Calculated formation energy, Fermi velocity and volume per atom of crystals that contain titanium

This table lists the formation energy, Fermi velocity and volume per atom of 11 crystals that contain titanium, calculated with vdW-DF-cx in SIESTA.

```
crystal  structure  formation energy (eV/atom)  mean Fermi velocity (×10⁵ m/s)  volume per atom (Å³)
TiNbN2        Pmm2                       -1.69                             2.8                  10.2
TiVSi2        Immm                       -0.47                             4.2                  13.7
TiCu       WC type                        0.10                             3.0                  13.9
TiCu        P4/nmm                       -0.14                             4.0                  13.9
TiRu     CsCl type                       -0.79                             6.8                  14.3
TiTaSi2       Cmmm                       -0.43                             4.5                  15.2
TiAl3       I4/mmm                       -0.40                             4.6                  15.8
TiTaW2      P4/mmm                       -0.03                             4.9                  16.2
TiSiSnC       Pmm2                        0.45                             2.4                  17.4
ZrTiGe2      P-6m2                       -0.64                             3.8                  18.8
ZrTiGe2     P4/mmm                       -0.62                             3.5                  18.9
```

The Fermi velocity doesn't follow the formation energy in any obvious pattern across this table. TiRu comes out on top for Fermi velocity with 6.8 ×10⁵ m/s, while TiSiSnC sits at the bottom with 2.4 ×10⁵ m/s.